Each row holds one of 17 crystals of space group C2/m. The columns give the Debye temperature and shear modulus, calculated with PET-OMAD-S in UPET 0.3.1.

```
crystal      elastic Debye temperature (K)  shear modulus (GPa)
InSb                                134.92                10.61
HgSn2Pb3Te6                         159.25                18.26
CdCuS2                              227.18                17.27
Ge8TeSe7                            274.57                32.03
Al2GaCu3S6                          292.96                20.16
TaPd5                               341.17                84.13
NaLi2Y3S6                           354.92                29.00
Na3Sc2InS6                          380.68                31.52
Ga2InCu3O6                          424.84                53.13
AlCo2CuO4                           579.42                79.61
W3Mo5N8                             638.70               206.34
NbMoSi4                             640.42               131.71
Be3Cu                               679.29                77.41
NbVC2                               727.84               156.66
YSc2AlN4                            757.29               127.74
Ti6C5                               826.38               149.95
Li6H5F                             1016.05                44.04
```

The Debye temperature mostly rises with the shear modulus. Crystals with a higher shear modulus usually show a higher Debye temperature. W3Mo5N8 and Li6H5F go against this tendency. W3Mo5N8 has the higher shear modulus of the two (206.34 GPa against 44.04 GPa). Yet its Debye temperature is lower (638.70 K against 1016.05 K). W3Mo5N8 has the highest shear modulus, with 206.34 GPa. InSb has the lowest, with 10.61 GPa. Split the table by whether the crystals contain sulfur. The 4 that do have a mean shear modulus of 24.49 GPa. The others average 90.12 GPa.